Unnamed-code calculations at the PBEsol level were carried out for 6 crystals of space group P-3m1 that contain tungsten, and the resulting maximum zone-centre phonon frequency without LO shift, basal-plane Drude plasma energy, basal-plane product of resistivity and mean free path and density of states near the Fermi level are tabulated below.

| crystal | max. phonon at Γ, no LO shift (cm⁻¹) | basal-plane Drude plasma energy (eV) | basal-plane product of resistivity and mean free path (×10⁻¹⁶ Ω m²) | DOS within 0.2 eV of the Fermi level (states/eV per atom) |
|---|---|---|---|---|
| W2Mo | 230.84 | 7.93 | 7.372 | 0.499 |
| NbW2 | 240.48 | 7.82 | 7.814 | 0.442 |
| TaW2 | 193.46 | 7.38 | 8.688 | 0.425 |
| Zr2WN3 | 546.37 | 7.30 | 6.564 | 0.436 |
| HfW2C3 | 668.54 | 5.79 | 8.614 | 0.441 |
| VWC2 | 704.00 | 5.05 | 7.965 | 0.630 |

- The maximum zone-centre phonon frequency without LO shift is mostly lower where the basal-plane Drude plasma energy is higher.
- This tendency is not followed by W2Mo and TaW2. Although W2Mo has the higher basal-plane Drude plasma energy (7.93 eV against 7.38 eV), its maximum zone-centre phonon frequency without LO shift is higher (230.84 cm⁻¹ against 193.46 cm⁻¹).
- The basal-plane Drude plasma energy of TaW2 (7.38 eV) is nearly the same as that of Zr2WN3 (7.30 eV), but the maximum zone-centre phonon frequency without LO shift differs clearly: 193.46 cm⁻¹ against 546.37 cm⁻¹.
- The highest maximum zone-centre phonon frequency without LO shift in the table is found for VWC2 (704.00 cm⁻¹), the lowest for TaW2 (193.46 cm⁻¹).